# Table of calculated formation energy and volume per atom for crystals of space group Amm2 that contain nitrogen

Calculations with PBEsol in VASP 6.6.1 were carried out for 11 crystals of space group Amm2 that contain nitrogen. The table gives the resulting formation energy and volume per atom. The mean atomic mass requires no calculation of the crystal, as it is fixed by the chemical formula. The calculations give no indication of whether each of these crystals can be produced. Some of them have so far been described only in theory.

```
crystal     mean atomic mass (u)  formation energy (eV/atom)  volume per atom (Å³)
HfTi3CN3                   47.02                       -1.72                 10.02
ZrHf2Ti5N4                 61.96                       -1.43                 13.26
Ta3Nb2N5                   79.87                       -1.37                 10.65
Zr2TiTaN2                  73.21                       -1.31                 14.16
V3CN2                      32.14                       -0.84                  9.23
SnH5CN2Cl3                 22.51                       -0.60                 15.74
Al2GaBP3N                  30.18                       -0.47                 15.53
Al2GaBAs3N                 46.66                       -0.29                 17.19
AlB3P2N2                   18.67                       -0.23                 10.17
Li4P3C2N                   15.87                       -0.12                 20.19
Al2GaBSb3N                 64.22                        0.02                 20.96
```

In general, the volume per atom is larger where the formation energy is higher, with some exceptions. Not every pair follows the trend, however. V3CN2 has a higher formation energy than ZrHf2Ti5N4, with -0.84 eV/atom compared with -1.43 eV/atom, but its volume per atom of 9.23 Å³ is smaller than the 13.26 Å³ of ZrHf2Ti5N4. The tendency likewise fails for AlB3P2N2 relative to Zr2TiTaN2. With values of -0.23 eV/atom and -1.31 eV/atom, the formation energy of AlB3P2N2 is higher, whereas its volume per atom (10.17 Å³) is smaller than that of Zr2TiTaN2 (14.16 Å³).